**Films with (11-20) faces that contain oxygen and their minimum direct gap, ionisation energy and electron affinity**

The table lists minimum direct gap, ionisation energy and electron affinity for 11 films with (11-20) faces that contain oxygen. All values were calculated with LDA in SIESTA. The crystal structures were relaxed beforehand with PBEsol.

| crystal | crystal structure | film | minimum direct gap (eV) | ionisation energy (eV) | electron affinity (eV) |
|---|---|---|---|---|---|
| TaNbAg2O6(11-20) | R-3 | 8.2 Å | 1.647 | 6.3 | 4.6 |
| MgZnCd2O4(11-20) | P3m1 | 6.8 Å | 1.032 | 5.8 | 4.8 |
| MgAlGaO4(11-20) | R3m | 4.7 Å | 2.746 | 6.7 | 4.0 |
| Al2O3(11-20) | R3m | 4.5 Å | 3.017 | 6.8 | 4.0 |
| AlGaO3(11-20) | R3c | 7.3 Å | 2.201 | 7.3 | 5.1 |
| ScZnGaO4(11-20) | R3m | 8.2 Å | 2.679 | 6.1 | 3.5 |
| AlGaHgO4(11-20) | R3m | 7.8 Å | 1.244 | 6.8 | 5.6 |
| ZrZnO3(11-20) | R3c | 5.3 Å | 3.126 | 6.7 | 3.6 |
| ZnCdO2(11-20) | P3m1 | 6.8 Å | 1.023 | 6.0 | 5.0 |
| YAlO3(11-20) | R-3c | 10.5 Å | 4.084 | 6.8 | 2.7 |
| LiTaO3(11-20) | R3c | 5.1 Å | 3.782 | 6.6 | 2.8 |

As a rule, the entries with a larger minimum direct gap are those with a smaller electron affinity. Compare Al2O3(11-20) with ScZnGaO4(11-20). Al2O3(11-20) has the larger minimum direct gap, 3.017 eV against 2.679 eV, and still its electron affinity of 4.0 eV is larger than the 3.5 eV of ScZnGaO4(11-20). At the top of the range in minimum direct gap stands YAlO3(11-20) with 4.084 eV. At the bottom stands ZnCdO2(11-20) with 1.023 eV.